### A table of crystals of space group I-4m2 that contain sulfur with their band gap, mean nearest-neighbour distance and density

The table lists 7 crystals of space group I-4m2 that contain sulfur with their band gap, mean nearest-neighbour distance and density, calculated with r2SCAN in GPAW.

| crystal | band gap (eV) | mean nearest-neighbour distance (Å) | density (g/cm³) |
|---|---|---|---|
| Zn2CdS3 | 2.1 | 2.3706 | 4.42 |
| Cd2HgS3 | 0.9 | 2.5477 | 5.63 |
| Ga2AgAsS2 | 0.6 | 2.3920 | 4.82 |
| Ga2CuAsS2 | 0.4 | 2.3404 | 4.70 |
| Hg3Se2S | 0.0 | 2.6354 | 7.66 |
| GeBi2S4 | 0.0 | 2.7429 | 5.98 |
| Ga2CuSbS2 | 0.0 | 2.3905 | 4.90 |

Crystals with a higher density mostly have a larger mean nearest-neighbour distance as well. The tendency does not hold for Ga2CuAsS2 and Zn2CdS3. Although Ga2CuAsS2 has the higher density, 4.70 g/cm³ compared with 4.42 g/cm³, its mean nearest-neighbour distance of 2.3404 Å is smaller than the 2.3706 Å of Zn2CdS3. The largest mean nearest-neighbour distance belongs to GeBi2S4, at 2.7429 Å. The smallest belongs to Ga2CuAsS2, at 2.3404 Å.